Films that contain carbon: band gap, ionisation energy and electron affinity

The table below lists the band gap, ionisation energy and electron affinity of 10 films that contain carbon. All values were calculated with PBE in SIESTA. Before these calculations, the crystal structures were relaxed with PBEsol, which is another method.

```
crystal	crystal structure	film	band gap (eV)	ionisation energy (eV)	electron affinity (eV)
TaSiC2(10-10)	P6_3mc	5.5 Å	0.187	4.988	4.8
SiC(10-10)	wurtzite	13.3 Å, H-capped	2.616	4.937	2.3
Li4PC2N3(110)	Amm2	8.0 Å	3.098	4.828	1.7
Si5C(100)	I-4m2	5.4 Å, H-capped	0.319	4.151	3.8
Si3Ge2C(100)	I-4m2	7.3 Å, H-capped	0.502	4.053	3.6
ZrHfC2(10-10)	R-3m	3.8 Å	0.410	3.342	2.9
ZrSiC2(10-10)	P6_3mc	5.7 Å	0.221	2.713	2.5
Al6SeC3S2(10-10)	P31m	5.2 Å	0.796	4.324	3.5
Si2GeC(11-20)	P3m1	8.6 Å	0.000	4.467	4.4
GeSn2C(11-20)	R3m	5.8 Å	0.199	4.211	4.0
```

Looking at the band gap, the two ends of the range are Li4PC2N3(110) with 3.098 eV and Si2GeC(11-20) with 0.000 eV. On the whole, the electron affinity tends to be smaller where the band gap is larger. Si3Ge2C(100) and ZrSiC2(10-10) go against this tendency. Si3Ge2C(100) has the larger band gap of the two (0.502 eV against 0.221 eV), but its electron affinity (3.6 eV) is larger than that of ZrSiC2(10-10) (2.5 eV).